### Aluminium-doped crystals that contain sulfur: change in volume per atom and distance to the site's neighbours

The table gives change in volume per atom and distance to the site's neighbours for 16 aluminium-doped crystals that contain sulfur, calculated with MACE-MPA-0+D3(BJ) in MACE.

| crystal | crystal structure | defect | change in volume (%) | mean distance to neighbours (Å) |
|---|---|---|---|---|
| GeS2 | Ibam | Al-doped, cell of 36 atoms | 0.746 | 2.2715 |
| FeAg2SnS4 | Fmm2 | Al-doped, cell of 32 atoms | -1.884 | 2.2731 |
| Zn6SeS5 | P3m1 | Al-doped, cell of 36 atoms | -0.306 | 2.2790 |
| MgZn2Cd3S6 | P3m1 | Al-doped, cell of 36 atoms | -0.386 | 2.3070 |
| In5AgSe4S4 | P-42m | Al-doped, cell of 28 atoms | -1.862 | 2.3569 |
| Cd4Hg2SeS5 | P3m1 | Al-doped, cell of 36 atoms | -1.344 | 2.3707 |
| GaIn3S4 | P3m1 | Al-doped, cell of 32 atoms | -0.970 | 2.4134 |
| Ti2Sn2SeS7 | P3m1 | Al-doped, cell of 36 atoms | -1.927 | 2.4296 |
| GaInS3 | R32 | Al-doped, cell of 30 atoms | -0.512 | 2.4327 |
| SnS2 | CdI2 type | Al-doped, cell of 27 atoms | -1.375 | 2.4619 |
| Hf2SnSe3S3 | P3m1 | Al-doped, cell of 36 atoms | -3.329 | 2.4790 |
| ZnHgTeS | Pmm2 | Al-doped, cell of 32 atoms | 0.684 | 2.4800 |
| GaIn3Se2S2 | P3m1 | Al-doped, −3% biaxial strain in the (0001) plane, cell of 32 atoms | -0.049 | 2.4934 |
| In2SeS | P3m1 | Al-doped, cell of 32 atoms | -1.103 | 2.5137 |
| ZrSnSe3S | P3m1 | Al-doped, cell of 24 atoms | -1.226 | 2.5823 |
| Sb2TeSeS | P2/m | Al-doped, cell of 40 atoms | -1.233 | 2.7053 |

The largest distance to the site's neighbours is that of Al-doped Sb2TeSeS, at 2.7053 Å, and the smallest is that of Al-doped GeS2, at 2.2715 Å. Across these crystals, distance to the site's neighbours and change in volume per atom appear unrelated. The distance to the site's neighbours hardly separates Al-doped SnS2 (2.4619 Å) from Al-doped Hf2SnSe3S3 (2.4790 Å). Their changes in volume per atom, -1.375 % and -3.329 %, are clearly apart.